## Computed volume per atom and density for crystals that contain scandium

Using CP2K and LDA, we obtained the volume per atom and density of 7 crystals that contain scandium, listed in the table that follows.

\begin{tabular}{lrrr}
\hline
crystal & structure & volume per atom (Å³) & density (g/cm³) \\
\hline
ScIn3N4 & Pm & 14.892 & 6.208 \\
ScNi6TeC2S & Pm & 12.666 & 6.922 \\
Y2Sc6AlInN10 & Pm & 11.366 & 5.328 \\
YSc3AlN5 & R3m & 10.919 & 4.878 \\
ScAl5N6 & P31m & 10.679 & 3.420 \\
YScV2O8 & I-4 & 10.613 & 4.742 \\
ScAlO3 & R-3 & 9.723 & 4.097 \\
\hline
\end{tabular}

Looking at the density, the largest value belongs to ScNi6TeC2S (6.922 g/cm³) and the smallest to ScAl5N6 (3.420 g/cm³). Crystals with a higher density tend to have a larger volume per atom as well, though not necessarily without exceptions. One departure concerns ScNi6TeC2S and ScIn3N4. With 6.922 g/cm³, ScNi6TeC2S has a higher density than ScIn3N4 with 6.208 g/cm³, but its volume per atom is smaller: 12.666 Å³ compared with 14.892 Å³. To obtain the density, we divide the mean atomic mass by the volume per atom and, for a mass in u and a volume in Å³, multiply by 1.6605 to express the result in g/cm³. Of the crystals listed, 4 contain aluminium. Their density averages 4.431 g/cm³, against 5.957 g/cm³ for the remaining ones.